Calculated work function and mean nearest-neighbour distance for sheets that contain sulfur

This section reports calculated work function and mean nearest-neighbour distance for 15 sheets that contain sulfur. All values come from PBE+D3(BJ) calculations carried out in the unnamed plane-wave code.

```
crystal                             form  work function (eV)  mean nearest-neighbour distance (Å)
GeSeS                           3 layers               5.675                                2.473
ReMoS4                          5 layers               4.435                                2.386
VWS4                            4 layers               5.887                                2.356
HfVS4                       single layer               5.819                                2.419
NbSnS4                          3 layers               5.720                                2.481
Zr2HfTaS8                   single layer               5.271                                2.501
MnS2               turned 180°, S over S               5.690                                2.320
TaSeS                           5 layers               4.887                                2.503
GaTlTeS                         4 layers               4.579                                2.605
TaWS4                           2 layers               5.844                                2.424
VS2                             3 layers               5.520                                2.332
TaS2        turned 180°, S over a hollow               5.952                                2.468
ReMo4S10                    single layer               4.274                                2.390
NbMoS4                          2 layers               6.052                                2.418
Hf3SnSe2S6                      2 layers               6.197                                2.571
```

The work function ranges from 4.274 eV for ReMo4S10 up to 6.197 eV for Hf3SnSe2S6. There is no evident trend linking the mean nearest-neighbour distance to the work function across these entries. A mean work function of 4.920 eV is found for the 3 crystals that contain molybdenum, and one of 5.587 eV for those that do not.